Computed distance to the site's neighbours and substitution energy for chlorine-doped crystals

Calculations with PET-OMat-S in UPET were carried out for 10 chlorine-doped crystals. The resulting distance to the site's neighbours and substitution energy are summarized in the table.

```
crystal,crystal structure,defect,mean distance to neighbours (Å),substitution energy (eV)
YS,rock salt,"Cl-doped, cell of 32 atoms",2.9120,1.4
Hf4C3N,R-3m,"Cl-doped, cell of 32 atoms",2.4933,1.7
HfS2,–,"Cl-doped, sheet, cell of 36 atoms",2.7137,-0.6
Al2S3,Cc,"Cl-doped, cell of 30 atoms",2.2957,-0.1
Zn3Cd3Se2S4,P3m1,"Cl-doped, cell of 36 atoms",2.7613,0.2
BiSbTe3,–,"Cl-doped, sheet, cell of 20 atoms",2.9647,-0.8
TaWN2,Pmm2,"Cl-doped, cell of 32 atoms",2.3733,5.6
GaAs,zinc blende,"Cl-doped, cell of 54 atoms",2.7746,0.2
MgCd2SeS2,Cm,"Cl-doped, −2.4% biaxial strain in the (11-20) plane, cell of 24 atoms",2.7359,0.1
Pt3Se4S2,–,"Cl-doped, sheet, cell of 27 atoms",2.6184,0.1
```

The largest distance to the site's neighbours in the table is found for Cl-doped BiSbTe3 (2.9647 Å), and the smallest distance to the site's neighbours for Cl-doped Al2S3 (2.2957 Å). When the crystals are compared by distance to the site's neighbours, no consistent pattern in the substitution energy emerges.

The defects are treated as neutral, and their energies refer to atoms exchanged with the pure elements.